### Table of formation energy and refractive index for crystals of three elements

This table holds the formation energy and refractive index of 13 crystals of three elements. The numbers come from PBE calculations run in VASP 6.6.1.

\begin{tabular}{lrr}
\hline
crystal & formation energy (eV/atom) & long-wavelength refractive index \\
\hline
ZrTiO4 (Pc) & -3.240 & 2.466 \\
ZrGeO4 (P4/nbm) & -2.510 & 2.262 \\
HfGeO4 (P-42\_1m) & -2.503 & 2.175 \\
NaHF2 (R-3m) & -2.258 & 1.305 \\
K2NiF6 (Fm-3m) & -2.219 & 1.523 \\
NbBiO4 (P2/c) & -2.150 & 2.610 \\
MgSnO3 (R-3) & -2.090 & 1.973 \\
Li6HgO4 (P4\_2/nmc) & -1.563 & 1.982 \\
Al5InN6 (R3) & -1.123 & 2.236 \\
Mg3ZnSe4 (P-43m) & -1.108 & 2.280 \\
KNa3Te2 (P-4m2) & -0.929 & 2.032 \\
SiCO4 (Cmmm) & -0.886 & 2.340 \\
Ag2BrCl (P4/mmm) & -0.247 & 2.323 \\
\hline
\end{tabular}

The refractive index is highest for NbBiO4 (2.610) and lowest for NaHF2 (1.305). Plot formation energy against refractive index for these crystals. The points show no clear pattern. ZrGeO4 and Al5InN6 have almost the same refractive index, 2.262 and 2.236. Their formation energy differs clearly: -2.510 eV/atom for ZrGeO4, -1.123 eV/atom for Al5InN6.